**A table of oxygen interstitials with their maximum shift of a host atom and density of states near the Fermi level**

Each row is one of 16 oxygen interstitials. The maximum shift of a host atom and density of states near the Fermi level come from calculations with r2SCAN. The program was the unnamed code.

```
crystal,crystal structure,defect,max. shift of a host atom (Å),DOS within 0.4 eV of the Fermi level (states/eV per atom)
Ba3Ti2TaO9,P4/mmm,"O interstitial, cell of 31 atoms",2.10,0.000
NbN,WC type,"O interstitial, −0.5% biaxial strain in the (0001) plane, cell of 37 atoms",0.15,0.077
TaC,rock salt,"O interstitial, cell of 33 atoms",0.36,0.280
WB,I4_1/amd,"O interstitial, cell of 33 atoms",0.18,0.285
Ta2BP,R-3m,"O interstitial, cell of 29 atoms",0.19,0.329
YGa3Pt,I-4m2,"O interstitial, cell of 26 atoms",0.25,0.337
MoN,P6_3mc,"O interstitial, cell of 49 atoms",0.42,0.342
Ti3WSi8,Amm2,"O interstitial, cell of 37 atoms",0.33,0.346
Zr2HfTiSi4,Pm,"O interstitial, cell of 33 atoms",0.18,0.355
In4Te3,R-3m,"O interstitial, cell of 29 atoms",0.77,0.390
Cu3Se2,P-42_1m,"O interstitial, cell of 31 atoms",0.48,0.528
Mo,bcc,"O interstitial, cell of 55 atoms",0.30,0.596
FeNi,P4/mmm,"O interstitial, cell of 33 atoms",0.15,0.604
HfZn2,cubic Laves,"O interstitial, cell of 25 atoms",0.35,0.662
Ir,fcc,"O interstitial, cell of 28 atoms",0.18,0.923
Rh,P6_3/mmc,"O interstitial, cell of 37 atoms",0.31,1.367
```

Take the averages. The 3 crystals that contain tantalum come to 0.88 Å in maximum shift of a host atom, and the rest to 0.31 Å. The density of states near the Fermi level says little about the maximum shift of a host atom here. The two do not follow each other in any clear way.